The table below summarises the minimum direct gap, ionisation energy and electron affinity of 7 films with (11-20) faces. All values were obtained from PBEsol calculations performed in GPAW 26.7.0.

| crystal | crystal structure | film | minimum direct gap (eV) | ionisation energy (eV) | electron affinity (eV) |
|---|---|---|---|---|---|
| Al3As2P(11-20) | P3m1 | 4.0 Å | 2.2 | 5.78 | 3.823 |
| Be2CdHgS4(11-20) | P3m1 | 5.6 Å | 2.1 | 5.97 | 3.895 |
| Ge(11-20) | P6_3/mmc | 8.0 Å, H-capped | 1.6 | 4.64 | 3.256 |
| NaS(11-20) | P6_3/mmc | 8.9 Å | 1.4 | 3.98 | 2.598 |
| GeSn2C(11-20) | R3m | 5.9 Å | 0.4 | 4.39 | 4.216 |
| SiGe(11-20) | P3m1 | 5.9 Å, H-capped | 1.4 | 4.69 | 3.267 |
| SrCd2Sb2(11-20) | – | 9 Å, Sb at the surface | 0.7 | 3.98 | 3.307 |

A higher ionisation energy is, for the most part, accompanied by a larger minimum direct gap. GeSn2C(11-20) and NaS(11-20) run counter to this tendency. The ionisation energy of GeSn2C(11-20) (4.39 eV) exceeds that of NaS(11-20) (3.98 eV), whereas the minimum direct gap of GeSn2C(11-20) (0.4 eV) is smaller than that of NaS(11-20) (1.4 eV).